The table we put together listed the ionisation energy, band gap and electron affinity of 7 films that contain antimony, all calculated with r2SCAN in the unnamed plane-wave code. All the crystal structures had been relaxed beforehand with PBEsol, and those were the structures the calculations used.

\begin{tabular}{lrrrrr}
\hline
crystal & crystal structure & film & ionisation energy (eV) & band gap (eV) & electron affinity (eV) \\
\hline
Ga3SbAsP(11-20) & P3m1 & 4.1 Å & 5.4 & 1.7 & 3.656 \\
In5Sb2P3(100) & I-4m2 & 4.3 Å & 4.9 & 1.3 & 3.650 \\
Ga3Sb2As(110) & Cmc2\_1 & 12.4 Å & 4.9 & 1.1 & 3.836 \\
SrCaCd4Sb4(010) & C2/m & 4.7 Å & 4.7 & 1.6 & 3.133 \\
PaSbP(100) & – & 9 Å, P at the surface & 4.4 & 0.2 & 4.242 \\
PaSbAs(100) & – & 9 Å, As at the surface & 4.4 & 0.3 & 4.174 \\
PaSb2(100) & – & 9 Å, Sb at the surface & 4.4 & 0.2 & 4.250 \\
\hline
\end{tabular}

On the whole, electron affinity and band gap pulled in opposite directions here. Where the electron affinity was larger, the band gap was mostly smaller. Take Ga3SbAsP(11-20) and In5Sb2P3(100). Ga3SbAsP(11-20) had a larger electron affinity (3.656 eV vs. 3.650 eV) but a larger band gap (1.7 eV vs. 1.3 eV), which went against the trend.